Here we summarize r2SCAN calculations in GPAW of the volume per atom and density for 12 crystals that contain nitrogen. Unlike the other columns, the mean atomic mass is taken from the formula rather than calculated.

| crystal | structure | mean atomic mass (u) | volume per atom (Å³) | density (g/cm³) |
|---|---|---|---|---|
| CaCN2 | P6_3/mmc | 20.0 | 14.52 | 2.291 |
| Ta6CN2 | P-31m | 125.1 | 13.47 | 15.420 |
| Y2In3N5 | Immm | 59.2 | 13.45 | 7.314 |
| CaCuN | P6_3/mmc | 39.2 | 13.35 | 4.878 |
| NbPbNO2 | P4/mmm | 69.2 | 13.31 | 8.637 |
| CdGeN2 | I-42d | 53.3 | 13.08 | 6.761 |
| AlGa2N3 | I-4m2 | 34.7 | 11.27 | 5.117 |
| Ta2CN | P-3m1 | 97.0 | 10.86 | 14.826 |
| NbMoCN | Pm | 53.7 | 10.61 | 8.406 |
| ZrWMo2N4 | P2/m | 65.4 | 10.50 | 10.336 |
| HfTi4NbN6 | P3m1 | 45.6 | 10.10 | 7.497 |
| GaAlN2 | P4/mmm | 31.2 | 8.93 | 5.797 |

Of all the crystals listed, Ta6CN2 has the highest density (15.420 g/cm³) and CaCN2 the lowest (2.291 g/cm³). Crystals with a higher mean atomic mass mostly have a higher density as well, though the trend is not strict. Compare CaCuN and GaAlN2. The mean atomic mass is higher for CaCuN (39.2 u against 31.2 u), but the density of CaCuN is lower (4.878 g/cm³ against 5.797 g/cm³), contrary to the trend. Density is mean atomic mass over volume per atom, so heavier atoms can still give a lower density if they are spread out enough. That is the case for CaCuN, with 13.35 Å³ per atom against 8.93 Å³ for GaAlN2.